## Table of lattice parameter a and maximum atomic spin moment for crystals of the CsCl type

The following table holds calculated values. It gives the lattice parameter a and maximum atomic spin moment for 7 crystals of the CsCl type. The calculations used SCAN in VASP.

| crystal | a (Å) | max. spin moment of an atom (μB) |
|---|---|---|
| MnRh | 3.0096 | 3.70 |
| CoSi | 2.7523 | 0.93 |
| HfCo | 3.1455 | 1.43 |
| FeRh | 2.9733 | 3.38 |
| CoPt | 3.0012 | 2.19 |
| CoW | 2.9806 | 1.80 |
| FeCo | 2.8206 | 2.99 |

Sorting these crystals by lattice parameter a gives no clear pattern in the maximum atomic spin moment. MnRh has the largest maximum atomic spin moment in the table, at 3.70 μB. CoSi has the smallest, at 0.93 μB.